For 17 crystals that contain tantalum I calculated the shear modulus, Debye temperature, minimum optical phonon frequency and mean nearest-neighbour distance with EAM, running the calculations in LAMMPS. The results are in the table that follows.

```
crystal	shear modulus (GPa)	elastic Debye temperature (K)	min. optical phonon at Γ (cm⁻¹)	mean nearest-neighbour distance (Å)
TaFe2 (cubic Laves)	93	388	129.43	2.5379
TaW5Mo2 (I4/mmm)	135	374	118.63	2.7539
TiTaMo2 (Imm2)	84	369	116.85	2.7658
Ta2W2Mo3 (C2/m)	114	364	80.39	2.7445
TaW2Mo (Cmm2)	121	355	77.77	2.7420
TaW2Mo (P4mm)	120	355	117.37	2.7627
TaW4 (C2/m)	136	353	101.36	2.7307
TaW3 (R-3m)	131	348	103.50	2.7630
TaMo (Cmmm)	92	338	120.89	2.7795
TiTaW2 (P4mm)	98	335	117.42	2.7782
Ta3W5 (Pmmm)	117	329	75.70	2.7666
Ti3TaW4 (Cmmm)	83	327	26.40	2.7426
TaCoCu (Imma)	66	322	62.17	2.5377
Ta5W3 (Cmm2)	92	296	32.70	2.7769
Ta8W (I4/mmm)	74	267	68.17	2.8312
Ta8Pt (I4/mmm)	64	248	60.55	2.8453
Ta3Pt (Pm-3n)	51	222	68.75	2.7040
```

I find the highest Debye temperature for TaFe2, 388 K, and the lowest for Ta3Pt, 222 K. As a tendency, the Debye temperature and the minimum optical phonon frequency rise together in this table.

Ta2W2Mo3 and TaMo go against this: with 364 K against 338 K, Ta2W2Mo3 has the higher Debye temperature, while its minimum optical phonon frequency (80.39 cm⁻¹) is lower than that of TaMo (120.89 cm⁻¹). Averaged over the 6 crystals that contain molybdenum, the Debye temperature is 359 K, compared with 312 K for the remaining crystals.